The table lists the formation energy, density and volume per atom of 8 crystals of space group P4/mmm that contain oxygen, calculated with SevenNet-0 in SevenNet. Unlike the other columns, the mean atomic mass follows directly from the formula.

| crystal | formation energy (eV/atom) | density (g/cm³) | volume per atom (Å³) | mean atomic mass (u) |
|---|---|---|---|---|
| MgZnO2 | −2.0422 | 5.088 | 9.928 | 30 |
| TaBrO2 | −2.2305 | 6.178 | 19.677 | 73 |
| Sr2NbBiO6 | −2.2662 | 6.098 | 15.606 | 57 |
| Ca2ZrRuO6 | −2.3708 | 4.577 | 13.366 | 37 |
| Sr2TaSnO6 | −2.5712 | 6.815 | 13.910 | 57 |
| Ba3Ti2TaO9 | −3.0900 | 6.779 | 13.598 | 56 |
| Ba3Zr2TaO9 | −3.1580 | 6.784 | 15.003 | 61 |
| Ba3Hf2TaO9 | −3.2516 | 8.282 | 14.622 | 73 |

The largest volume per atom is found for TaBrO2 and the smallest for MgZnO2, with 19.677 Å³ and 9.928 Å³. A larger volume per atom mostly goes with a higher mean atomic mass. Compared with Ba3Hf2TaO9, Sr2NbBiO6 has the larger volume per atom (15.606 Å³ against 14.622 Å³) and still the lower mean atomic mass (57 u against 73 u). A mean volume per atom of 15.362 Å³ holds for the 5 crystals that contain tantalum, and one of 12.967 Å³ for the others. With almost equal volume per atom, 13.366 Å³ for Ca2ZrRuO6 and 13.598 Å³ for Ba3Ti2TaO9, the two differ clearly in mean atomic mass: 37 u against 56 u. With one element replaced by the next in its group, the volume per atom goes up at some steps and down at others: Ba3Ti2TaO9 13.598 Å³, Ba3Zr2TaO9 15.003 Å³, Ba3Hf2TaO9 14.622 Å³.